# Crystals of three elements and their computed mean nearest-neighbour distance and density

We calculated mean nearest-neighbour distance and density for 10 crystals of three elements. The method was AM05+SOC, and the program was VASP 6.6.1. The mean atomic mass column is derived from the formula alone.

| crystal | structure | mean nearest-neighbour distance (Å) | density (g/cm³) | mean atomic mass (u) |
|---|---|---|---|---|
| AlB3N4 | P-43m | 1.64 | 3.44 | 14.43 |
| AlIn3N4 | P-43m | 2.01 | 6.30 | 53.43 |
| MgCuSn | half-Heusler | 2.67 | 5.87 | 68.85 |
| MgZnSn | half-Heusler | 2.76 | 5.37 | 69.46 |
| GaInAs2 | P-4m2 | 2.52 | 5.44 | 83.60 |
| MgAgSn | half-Heusler | 2.79 | 6.22 | 83.63 |
| Al2PtMo | P4/mmm | 2.66 | 9.95 | 86.25 |
| SnPb2S3 | I4/mmm | 2.89 | 6.96 | 104.88 |
| MgAuSn | half-Heusler | 2.77 | 8.59 | 113.33 |
| HfPtSi | half-Heusler | 2.61 | 12.21 | 133.89 |

Of all entries, HfPtSi has the highest density (12.21 g/cm³). AlB3N4 has the lowest (3.44 g/cm³). As a tendency, a higher mean atomic mass goes with a higher density. GaInAs2 and AlIn3N4 go against the tendency. The mean atomic mass is higher for GaInAs2, at 83.60 u against 53.43 u. Its density is still lower, at 5.44 g/cm³ against 6.30 g/cm³. The atoms of GaInAs2 are heavier on average than those of AlIn3N4. Yet GaInAs2 is the less dense of the two. The reason is the volume per atom, 25.5 Å³ for GaInAs2 against 14.1 Å³ for AlIn3N4. Each step down the group in MgCuSn 5.87 g/cm³, MgAgSn 6.22 g/cm³, MgAuSn 8.59 g/cm³ brings a rise in the density.